We calculated density of states near the Fermi level and mean nearest-neighbour distance for 12 crystals that contain niobium with PBEsol, using VASP 6.6.1, and put the results in the table below. The mean atomic mass follows directly from the chemical formula, so no calculation was needed for it.

<table>
<tr><th>crystal</th><th>mean atomic mass (u)</th><th>DOS within 0.2 eV of the Fermi level (states/eV per atom)</th><th>mean nearest-neighbour distance (Å)</th></tr>
<tr><td>TaNb (R-3m)</td><td>136.93</td><td>1.415</td><td>2.82</td></tr>
<tr><td>NbRu2 (cubic Laves)</td><td>98.35</td><td>1.193</td><td>2.67</td></tr>
<tr><td>BaNbS3 (P6_3/mmc)</td><td>65.28</td><td>0.333</td><td>2.66</td></tr>
<tr><td>ScNbSi2 (Amm2)</td><td>48.51</td><td>0.708</td><td>2.64</td></tr>
<tr><td>Nb5Se4 (I4/m)</td><td>86.71</td><td>0.533</td><td>2.62</td></tr>
<tr><td>Nb4BP2C (P-3m1)</td><td>57.05</td><td>0.264</td><td>2.31</td></tr>
<tr><td>Hf2NbN3 (Immm)</td><td>81.98</td><td>0.310</td><td>2.21</td></tr>
<tr><td>Nb4C3 (R3m)</td><td>58.24</td><td>0.437</td><td>2.18</td></tr>
<tr><td>Ba2NbSnO6 (I4/m)</td><td>58.23</td><td>0.185</td><td>2.17</td></tr>
<tr><td>ZrTiNbN3 (Imm2)</td><td>45.67</td><td>0.390</td><td>2.16</td></tr>
<tr><td>TiNbPb2O6 (I4mm)</td><td>65.12</td><td>0.257</td><td>2.13</td></tr>
<tr><td>Li2NbOsN6 (R-3)</td><td>38.11</td><td>0.593</td><td>2.02</td></tr>
</table>

In most cases, a crystal with a higher mean atomic mass also has a larger mean nearest-neighbour distance. One exception is TiNbPb2O6 against ScNbSi2: TiNbPb2O6 has the higher mean atomic mass (65.12 u versus 48.51 u), but its mean nearest-neighbour distance is smaller, 2.13 Å versus 2.64 Å. TaNb has the largest mean nearest-neighbour distance here, 2.82 Å. At the other end is Li2NbOsN6, with 2.02 Å.